For 8 crystals of space group Cm that contain arsenic, the table gives the minimum direct gaps. These are calculated values, obtained with G0W0@PBE in VASP. Before these calculations, the structures were relaxed with a different method, r2SCAN. Note the difference in origin: the mean atomic mass follows from the formula, while the other values were calculated.

```
crystal,minimum direct gap (eV),mean atomic mass (u)
AlGa2InAs4,0.939,72.62
In4AsP3,0.856,78.39
AlGa2SbAs2,1.334,73.01
Ga2AsP,1.921,61.34
In3AsP2,0.771,80.22
Li2AsPS6,3.196,31.21
Al5GaAs2P4,2.389,39.86
Al3SbAs2,1.675,58.76
```

In most of the table, the mean atomic mass falls as the minimum direct gap rises, so that a larger minimum direct gap tends to come with a lower mean atomic mass. AlGa2SbAs2 and AlGa2InAs4 go against this. Although AlGa2SbAs2 has the larger minimum direct gap of the two (1.334 eV and 0.939 eV), its mean atomic mass of 73.01 u is higher than the 72.62 u of AlGa2InAs4.

The minimum direct gap is largest for Li2AsPS6, at 3.196 eV, and smallest for In3AsP2, at 0.771 eV. The 3 crystals that contain indium have a mean minimum direct gap of 0.855 eV, the others one of 2.103 eV.